The table below lists the calculated band gap, mean nearest-neighbour distance and maximum zone-centre phonon frequency without LO shift of 9 crystals that contain chlorine, obtained with PBE in CP2K. The mean atomic mass is not a calculated result but follows directly from the chemical formula.

```
crystal	structure	band gap (eV)	mean nearest-neighbour distance (Å)	max. phonon at Γ, no LO shift (cm⁻¹)	mean atomic mass (u)
LuClO	P4/nmm	4.5	2.466	575.07	75.47
Cs5ICl4	P4/mmm	4.1	3.572	142.67	93.33
Rb2MoCl6	Fm-3m	0.0	2.671	320.45	53.29
Tl3BrCl2	P-6m2	2.2	3.295	150.41	127.32
Rb2TeCl6	Fm-3m	2.6	2.844	270.94	56.80
In2ICl	P4/mmm	1.0	3.405	78.12	98.00
CsLaCl4	R-3m	4.8	2.979	239.16	68.94
CsCl	rock salt	4.8	3.556	88.46	84.18
CsPbI2Cl	Pmmm	2.4	3.288	90.93	125.87
```

The mean band gap is 4.0 eV among the 4 crystals that contain caesium and 2.1 eV among the rest. Within this table, the band gap and the mean atomic mass show no clear relation to each other.

One should expect the band gaps from PBE to fall below measured ones in most cases.